**Band gap and mean nearest-neighbour distance across a set of crystals that contain oxygen**

For 11 crystals that contain oxygen, we calculated the band gap and mean nearest-neighbour distance with PBEsol, running VASP 6.6.1. Here is what came out.

```
crystal,band gap (eV),mean nearest-neighbour distance (Å)
Al3InC2O2 (P3m1),0.000,1.956
ZrHfSO (P-6m2),0.000,2.416
SrEu2IrO6 (Fm-3m),0.000,2.159
NbV2MoO8 (Cmmm),0.000,1.942
BeSiCO (I2_12_12_1),1.253,1.768
AgNO3 (R-3c),1.502,1.496
Mg3Cd2O5 (R-3m),1.734,2.171
BaHfGa2O6 (P4/mmm),1.853,2.049
SbO2 (Pna2_1),1.988,2.002
Ca2ScBiO6 (R-3),2.287,2.136
Y3AlO6 (Cmc2_1),4.390,1.985
```

Of the crystals in the table, ZrHfSO has the largest mean nearest-neighbour distance, at 2.416 Å, and AgNO3 the smallest, at 1.496 Å. As far as this table goes, the band gap and the mean nearest-neighbour distance look unrelated.

Not every crystal in this list is known to be makeable, and calculations like these cannot tell us. Some exist only on paper.